**Density of states near the Fermi level, degree of spin polarisation near the Fermi level and net spin moment per atom for a set of crystals of three elements**

Each row is one of 14 crystals of three elements. The columns give the density of states near the Fermi level, degree of spin polarisation near the Fermi level and net spin moment per atom. These are calculated values, obtained with PBE in GPAW 26.7.0. The structures used here come from an earlier relaxation with PBEsol.

| crystal | DOS within 0.2 eV of the Fermi level (states/eV per atom) | degree of spin polarisation (%) | net moment per atom (μB) |
|---|---|---|---|
| TaCo4W (F-43m) | 1.610 | 8 | 0.096 |
| Mn2Fe5Pt (Amm2) | 1.239 | 13 | 1.907 |
| MnPtSn (half-Heusler) | 0.605 | 19 | 1.188 |
| FeNi3B4 (Cm) | 0.376 | 22 | 0.056 |
| TaCrTe4 (Cmmm) | 0.562 | 25 | 0.458 |
| Fe6CoPd (Amm2) | 0.760 | 50 | 2.213 |
| Fe2Co5Ni (P4/mmm) | 1.089 | 61 | 1.669 |
| Li6FePb2 (P-62m) | 0.783 | 65 | 0.269 |
| Co2NiPd (P2_1/m) | 0.939 | 67 | 1.097 |
| CoCuAg2 (P4mm) | 0.802 | 70 | 0.411 |
| Co5Ni2Pt3 (P4/mmm) | 1.281 | 72 | 1.119 |
| Cr2BiSb3 (Pm) | 0.583 | 84 | 0.670 |
| CdCo3O4 (Pm-3m) | 1.511 | 86 | 1.108 |
| MnPtAs (half-Heusler) | 0.263 | 90 | 1.335 |

The degree of spin polarisation near the Fermi level does not follow the density of states near the Fermi level in any clear way in these data. The density of states near the Fermi level is highest for TaCo4W and lowest for MnPtAs. The values are 1.610 states/eV per atom and 0.263 states/eV per atom.